**Tin-doped crystals compared by substitution energy and density of states near the Fermi level**

With PBE in SIESTA, we calculate the substitution energy and density of states near the Fermi level of 14 tin-doped crystals and list them below.

| crystal | crystal structure | defect | substitution energy (eV) | DOS within 0.4 eV of the Fermi level (states/eV per atom) |
|---|---|---|---|---|
| AlFe | CsCl type | Sn-doped, cell of 32 atoms | 1.688 | 1.06 |
| ZrTi2H3 | Ama2 | Sn-doped, cell of 24 atoms | -0.298 | 0.58 |
| Hf3TiN2 | Cc | Sn-doped, cell of 36 atoms | 3.009 | 0.51 |
| Ti5CN4 | I4/m | Sn-doped, cell of 30 atoms | 6.951 | 0.38 |
| ZrTiN2 | R-3m | Sn-doped, cell of 28 atoms | 6.513 | 0.37 |
| InAgAu3 | P3m1 | Sn-doped, cell of 30 atoms | 0.114 | 0.37 |
| LuGa5Co | P4/mmm | Sn-doped, cell of 28 atoms | 0.752 | 0.36 |
| Ga3Te4 | Fd-3m | Sn-doped, cell of 28 atoms | 0.100 | 0.34 |
| Al6Re | Cmcm | Sn-doped, cell of 28 atoms | 1.084 | 0.26 |
| MgAlAu2 | P6_3/mmc | Sn-doped, cell of 32 atoms | 1.060 | 0.23 |
| Al10WMo | P312 | Sn-doped, cell of 36 atoms | 1.230 | 0.20 |
| GaInSbAs | R3m | Sn-doped, cell of 28 atoms | 0.675 | 0.16 |
| NaAlSi | Cmme | Sn-doped, −1% biaxial strain in the (110) plane, cell of 24 atoms | 0.166 | 0.16 |
| WSi2 | I4/mmm | Sn-doped, cell of 27 atoms | 2.454 | 0.14 |

We see no clear link between the density of states near the Fermi level and the substitution energy here. The density of states near the Fermi level is highest for Sn-doped AlFe and lowest for Sn-doped WSi2: 1.06 states/eV per atom against 0.14 states/eV per atom. We treat the defects as neutral and take the pure elements as the source and sink of exchanged atoms.